**Calculated distance to the site's neighbours and maximum gap near the Fermi level for point defects in crystals that contain selenium**

This entry lists 12 point defects in crystals that contain selenium together with their distance to the site's neighbours and maximum gap near the Fermi level, which I obtained from PBE+D3(BJ) calculations in VASP.

| crystal | crystal structure | defect | mean distance to neighbours (Å) | max. gap near the Fermi level (eV) |
|---|---|---|---|---|
| Sn3Se5S | P3m1 | I-doped, cell of 36 atoms | 3.0531 | 0.4 |
| WSeS | P-6m2 | Mo-doped, cell of 24 atoms | 2.4203 | 0.8 |
| GaSe | P-6m2 | Si-doped, cell of 32 atoms | 2.3862 | 0.5 |
| MoSeS | Cm | P-doped, cell of 24 atoms | 2.4126 | 0.4 |
| Sb2Se3 | Pnma | 4.17% As | 2.7312 | 0.6 |
| BiSbSe3 | Pnma | 12.5% Sn | 3.0010 | 0.6 |
| W2SeS3 | P-3m1 | 8.33% Nb | 2.4957 | 0.5 |
| W4Se5S3 | P3m1 | Mo-doped, cell of 36 atoms | 2.5223 | 0.7 |
| WMoSe4 | P-3m1 | Sb-doped, cell of 36 atoms | 2.7437 | 0.6 |
| Se | P3_221 | 3.7% Te | 2.6282 | 0.3 |
| PtSn2Se5S | Cm | 6.67% As | 2.6502 | 0.3 |
| Mo2Se3S | P3m1 | Sc-doped, cell of 24 atoms | 2.5913 | 0.4 |

I-doped Sn3Se5S has the largest distance to the site's neighbours in the table, 3.0531 Å, and Si-doped GaSe the smallest, 2.3862 Å. As far as I can tell, the maximum gap near the Fermi level and the distance to the site's neighbours vary independently in this table.